### Crystals that contain oxygen and their formation energy and band gap

The table lists 14 crystals that contain oxygen. For each crystal it gives the formation energy and band gap. All values were calculated with optB88-vdW in SIESTA.

| crystal | structure | formation energy (eV/atom) | band gap (eV) |
|---|---|---|---|
| RuO2 | rutile | −1.3693 | 0.000 |
| TiRu3O8 | C2/m | −1.8979 | 0.000 |
| BaSr2Sn3O9 | P4/mmm | −2.5193 | 0.309 |
| Sr2ZrSnO6 | I4/m | −3.1301 | 3.535 |
| HfGeO4 | P2/c | −2.6589 | 2.960 |
| Rb2Hf2O5 | P4/mmm | −3.1001 | 1.813 |
| ZrGeO4 | I4_1/a | −2.7892 | 3.521 |
| K2SrTa2O7 | I4/mmm | −3.1622 | 2.010 |
| Mg5ZnO6 | P31m | −2.8480 | 2.928 |
| ZrHfO4 | C2/m | −3.8121 | 4.029 |
| Cu2HgSiO4 | Pmn2_1 | −1.3768 | 0.000 |
| Sr2LaRuO6 | R-3 | −2.7611 | 0.268 |
| Zr2TiO6 | C222 | −3.3326 | 4.110 |
| Ba2HfPbO6 | I4/m | −2.8739 | 1.533 |

The band gap mostly falls as the formation energy grows. A few crystals may break this pattern. HfGeO4 and Ba2HfPbO6 go against this tendency. HfGeO4 has the higher formation energy, −2.6589 eV/atom against −2.8739 eV/atom. Yet its band gap is larger, 2.960 eV against 1.533 eV. Compare also ZrGeO4 with Rb2Hf2O5. The formation energy is higher for ZrGeO4, at −2.7892 eV/atom against −3.1001 eV/atom. The band gap does not follow. For ZrGeO4 it is 3.521 eV, and for Rb2Hf2O5 it is 1.813 eV, so it is larger for ZrGeO4. Split the table by whether the crystals contain ruthenium. The 3 that do have a mean formation energy of −2.0094 eV/atom. The rest have −2.8730 eV/atom.